A table of calculated distance to the site's neighbours and change in volume per atom for point defects in crystals that contain aluminium

The table lists the distance to the site's neighbours and change in volume per atom of 7 point defects in crystals that contain aluminium, calculated with PBE+D3(BJ) in VASP.

```
crystal      crystal structure                      defect  mean distance to neighbours (Å)  change in volume (%)
Al2Te3                      R3                      25% Mg                            2.836                  −0.3
AlGa4In3Se8               P3m1                    8.33% Hg                            2.699                   0.2
Al4Te2SeS                 P3m1  Sn-doped, cell of 32 atoms                            2.687                   0.8
Al2SeS                   P-6m2  As-doped, cell of 32 atoms                            2.408                  −0.7
Al4TeSeS2                 P3m1   P-doped, cell of 32 atoms                            2.336                  −0.9
Al2PN                      R3m                     14.3% S                            2.295                  −1.1
AlB2SbP2                  P3m1  Ge-doped, cell of 24 atoms                            2.098                  −2.8
```

The extremes of the change in volume per atom were 0.8 % for Sn-doped Al4Te2SeS and −2.8 % for Ge-doped AlB2SbP2. A larger change in volume per atom was, as a rule, accompanied by a larger distance to the site's neighbours. The tendency did not hold for Sn-doped Al4Te2SeS compared with Al2Te3 with 25% Mg: with a larger change in volume per atom (0.8 % against −0.3 %), Sn-doped Al4Te2SeS had a smaller distance to the site's neighbours, 2.687 Å against 2.836 Å. Grouping the crystals showed a mean change in volume per atom of −0.1 % for the 4 that contain selenium, against −1.4 % for all others.